# Values of work function, density of states near the Fermi level and surface energy for films with (001) faces that contain germanium

This table contains calculated work function, density of states near the Fermi level and surface energy for 9 films with (001) faces that contain germanium. Method: PBE. Code: GPAW 26.7.0.

\begin{tabular}{lrrrrr}
\hline
crystal & crystal structure & film & work function (eV) & DOS within 0.2 eV of the Fermi level (states/eV per atom) & surface energy (J/m²) \\
\hline
Ta3Si5Ge(001) & C2 & 6.6 Å & 4.228 & 0.8 & 2.333 \\
Mo3Si4Ge2(001) & C2/m & 12.4 Å & 4.509 & 0.5 & 1.753 \\
RhGe(001) & Pnma & 9.7 Å & 4.476 & 0.5 & 1.471 \\
MoGe(001) & P2\_13 & 10.0 Å & 4.216 & 0.7 & 1.688 \\
HfVGe(001) & I4/mmm & 7.2 Å & 3.205 & 0.8 & 1.810 \\
Ta3Si4Ge2(001) & C2 & 20.0 Å & 4.311 & 0.6 & 1.982 \\
TiSiGe(001) & C2/c & 6.5 Å & 3.934 & 1.0 & 1.684 \\
CoNiSiGe(001) & P2\_1/m & 11.9 Å & 4.428 & 0.6 & 1.633 \\
NiGe(001) & Pnma & 5.8 Å & 4.357 & 0.6 & 1.310 \\
\hline
\end{tabular}

- No crystal in the table exceeds Mo3Si4Ge2(001) in work function (4.509 eV), and none falls below HfVGe(001) (3.205 eV).
- Crystals with a higher density of states near the Fermi level tend to have a smaller work function.
- An exception is Ta3Si5Ge(001): its density of states near the Fermi level is higher than that of MoGe(001) (0.8 states/eV per atom against 0.7 states/eV per atom), yet its work function is larger (4.228 eV against 4.216 eV).